The following 6 crystals of space group Pmm2 that contain germanium are shown with Poisson's ratio, longitudinal speed of sound and lattice parameter a. The calculations used LDA and were run in CP2K. Unlike the other values, the mean atomic mass follows directly from the formula.

```
crystal     Poisson's ratio  mean atomic mass (u)  longitudinal speed of sound (km/s)   a (Å)
SiGe                  0.209                 50.36                               6.432  3.8789
Si4Ge6SnPb            0.218                 72.84                               5.128  4.0028
Si7Ge                 0.219                 33.65                               8.011  3.8292
SiGe2Sn               0.223                 73.01                               5.045  4.0544
SiGe2Pb               0.233                 95.14                               4.251  4.0876
GeSnTeSe              0.323                 99.48                               3.346  4.1258
```

At 0.323, the Poisson's ratio of GeSnTeSe is the highest here. The Poisson's ratio of SiGe, 0.209, is the lowest. In general, the higher the longitudinal speed of sound, the lower the Poisson's ratio. Si7Ge and SiGe go against this. The longitudinal speed of sound of Si7Ge is higher, 8.011 km/s against 6.432 km/s. Yet its Poisson's ratio is higher, 0.219 against 0.209.